Sheets that contain oxygen: calculated ionisation energy, minimum direct gap and electron affinity

Calculations with PBEsol in GPAW supplied the ionisation energy, minimum direct gap and electron affinity shown here for 8 sheets that contain oxygen.

| crystal | ionisation energy (eV) | minimum direct gap (eV) | electron affinity (eV) |
|---|---|---|---|
| Cs2O | 1.9 | 1.363 | 1.1 |
| SnPbO2 | 4.7 | 2.654 | 2.2 |
| PtO2 | 6.9 | 2.200 | 5.2 |
| CdMoTeO6 | 8.0 | 3.301 | 4.8 |
| HfSnO4 | 8.1 | 3.189 | 5.3 |
| CdMoSeO6 | 8.4 | 3.484 | 5.1 |
| TiO2 | 8.5 | 2.788 | 5.9 |
| CdMoSO6 | 8.7 | 3.217 | 5.5 |

CdMoSeO6 has the largest minimum direct gap in the table, at 3.484 eV, and Cs2O the smallest, at 1.363 eV. Sorting by minimum direct gap shows a tendency: the larger the minimum direct gap, the higher the ionisation energy, with some departures. Consider CdMoTeO6 and TiO2. Although the minimum direct gap of CdMoTeO6 is larger (3.301 eV against 2.788 eV), its ionisation energy is lower: 8.0 eV against 8.5 eV.